### Crystals that contain titanium: Poisson's ratios

The table below lists the calculated Poisson's ratios of 11 crystals that contain titanium, obtained with PBEsol in Quantum ESPRESSO 7.5. Only the mean atomic mass was obtained without calculation, simply from the formula.

| crystal | structure | Poisson's ratio | mean atomic mass (u) |
|---|---|---|---|
| TiC | zinc blende | 0.408 | 29.94 |
| HfTiH4 | P4/mmm | 0.392 | 38.40 |
| Ti2N2O | Cmc2_1 | 0.374 | 27.95 |
| TiSi | NiAs type | 0.349 | 37.98 |
| TiRe | CsCl type | 0.344 | 117.04 |
| TiSi3C4 | P-4m2 | 0.301 | 22.52 |
| TiAs | rock salt | 0.275 | 61.39 |
| TiSi3C4 | Amm2 | 0.265 | 22.52 |
| ZrHfTi2N4 | P4mm | 0.241 | 52.68 |
| TiMo2B6 | R-3m | 0.230 | 33.85 |
| CsTiTlF6 | P3m1 | 0.220 | 55.46 |

The Poisson's ratio ranges from 0.220 for CsTiTlF6 up to 0.408 for TiC. Within this table, mean atomic mass and Poisson's ratio show no clear relation.